The electron mean free path at 300 K, mean nearest-neighbour distance and phonon-limited resistivity at 300 K of crystals that contain copper

The 10 crystals that contain copper in the table below are compared by their electron mean free path at 300 K, mean nearest-neighbour distance and phonon-limited resistivity at 300 K, which were computed with the unnamed plane-wave code at the r2SCAN level.

| crystal | structure | electron mean free path at 300 K (nm) | mean nearest-neighbour distance (Å) | resistivity from phonons at 300 K (μΩ cm) |
|---|---|---|---|---|
| CuPd3 | I4/mmm | 10.4 | 2.691 | 15.3 |
| YCu5 | P6/mmm | 11.1 | 2.547 | 8.9 |
| CuRu3 | P4/mmm | 2.7 | 2.632 | 20.9 |
| AlCu5 | P-62m | 24.4 | 2.554 | 3.6 |
| Al2Cu | antifluorite | 24.1 | 2.483 | 4.0 |
| CuPt | P4/mmm | 15.4 | 2.637 | 6.0 |
| LaCu5 | P6/mmm | 5.0 | 2.594 | 23.9 |
| ZrNi4Cu | F-43m | 8.8 | 2.479 | 13.9 |
| BaAl3Cu | I4mm | 6.6 | 2.756 | 23.0 |
| Ni3CuSn2 | P6/mmm | 22.1 | 2.558 | 7.4 |

The electron mean free path at 300 K ranges from 2.7 nm for CuRu3, which has the shortest electron mean free path at 300 K, up to 24.4 nm for AlCu5, which has the longest electron mean free path at 300 K. In most cases, the crystals with a longer electron mean free path at 300 K are the ones whose phonon-limited resistivity at 300 K is lower, so the two properties tend to change in opposite directions. When CuPd3 and ZrNi4Cu are compared, the tendency is reversed: CuPd3 has the longer electron mean free path at 300 K, 10.4 nm against 8.8 nm, yet its phonon-limited resistivity at 300 K is higher, 15.3 μΩ cm against 13.9 μΩ cm. Among the 3 crystals that contain aluminium, the electron mean free path at 300 K averages 18.4 nm, whereas the other crystals average 10.8 nm.